## Table of crystals of space group Pm-3m with their volume per atom, shear modulus, Poisson's ratio and bulk modulus

This covers 9 crystals of space group Pm-3m. The volume per atom, shear modulus, Poisson's ratio and bulk modulus in the table were all obtained from PET-OMAD-S calculations in UPET.

\begin{tabular}{lrrrr}
\hline
crystal & volume per atom (Å³) & shear modulus (GPa) & Poisson's ratio & bulk modulus (GPa) \\
\hline
SrCa3Se4 & 26.48 & 31.11 & 0.24 & 50 \\
Ca3CdO4 & 13.36 & 69.31 & 0.25 & 115 \\
K4HBr3 & 33.43 & 8.87 & 0.26 & 15 \\
Ba4S3O & 29.71 & 26.80 & 0.27 & 49 \\
Hf3NbC4 & 11.88 & 164.80 & 0.23 & 248 \\
K8SeS3 & 33.81 & 10.05 & 0.28 & 19 \\
SrCa3Te4 & 32.43 & 23.51 & 0.22 & 33 \\
Ca3MgS4 & 21.23 & 42.25 & 0.22 & 61 \\
Y3ScSb4 & 27.70 & 34.36 & 0.26 & 61 \\
\hline
\end{tabular}

At the top end for shear modulus is Hf3NbC4 with 164.80 GPa. At the bottom is K4HBr3 with 8.87 GPa. Going up in shear modulus, the bulk modulus mostly goes up as well: a higher shear modulus tends to come with a higher bulk modulus.